The maximum gap near the Fermi level, outward shift of the neighbours and maximum shift of a host atom of point defects in crystals that contain tin

For 7 point defects in crystals that contain tin, the maximum gap near the Fermi level, outward shift of the neighbours and maximum shift of a host atom were calculated with r2SCAN in the unnamed code, and the results are collected in the following table.

<table>
<tr><th>crystal</th><th>crystal structure</th><th>defect</th><th>max. gap near the Fermi level (eV)</th><th>mean outward shift of neighbours (Å)</th><th>max. shift of a host atom (Å)</th></tr>
<tr><td>SiGe2Sn</td><td>P-4m2</td><td>Ge-on-Sn antisite, cell of 32 atoms</td><td>0.3</td><td>-0.1</td><td>0.1</td></tr>
<tr><td>Si7Ge8Sn</td><td>F-43m</td><td>Sn-on-Ge antisite (next to 3 Si and 1 Sn), cell of 32 atoms</td><td>0.4</td><td>0.1</td><td>0.1</td></tr>
<tr><td>Si3Ge4Sn</td><td>P-43m</td><td>Si-on-Ge antisite, cell of 32 atoms</td><td>0.5</td><td>0.0</td><td>0.0</td></tr>
<tr><td>ZnSnP2</td><td>P-4m2</td><td>Zn-on-Sn antisite, cell of 32 atoms</td><td>0.8</td><td>-0.1</td><td>0.1</td></tr>
<tr><td>Si4SnC5</td><td>R3m</td><td>Sn-on-Si antisite (site 3 of 4), cell of 30 atoms</td><td>1.4</td><td>0.2</td><td>0.2</td></tr>
<tr><td>SnO2</td><td>Pbcn</td><td>O vacancy, cell of 47 atoms</td><td>1.6</td><td>-0.1</td><td>0.2</td></tr>
<tr><td>Si2GeSnO8</td><td>Cmmm</td><td>O vacancy (next to 1 O, 2 Si and 1 Sn), cell of 23 atoms</td><td>3.0</td><td>-0.2</td><td>0.8</td></tr>
</table>

- As a rule, though not without exceptions, the crystals with the larger maximum shifts of a host atom are also those with the larger maximum gaps near the Fermi level.
- Comparison of the Ge-on-Sn antisite in SiGe2Sn with the Si-on-Ge antisite in Si3Ge4Sn shows a departure from this pattern. The maximum shift of a host atom of the Ge-on-Sn antisite in SiGe2Sn is larger (0.1 Å compared with 0.0 Å), whereas its maximum gap near the Fermi level is smaller (0.3 eV compared with 0.5 eV).
- Of all entries, the maximum gap near the Fermi level of the O vacancy in Si2GeSnO8 is the largest, with 3.0 eV. The maximum gap near the Fermi level of the Ge-on-Sn antisite in SiGe2Sn is the smallest, with 0.3 eV.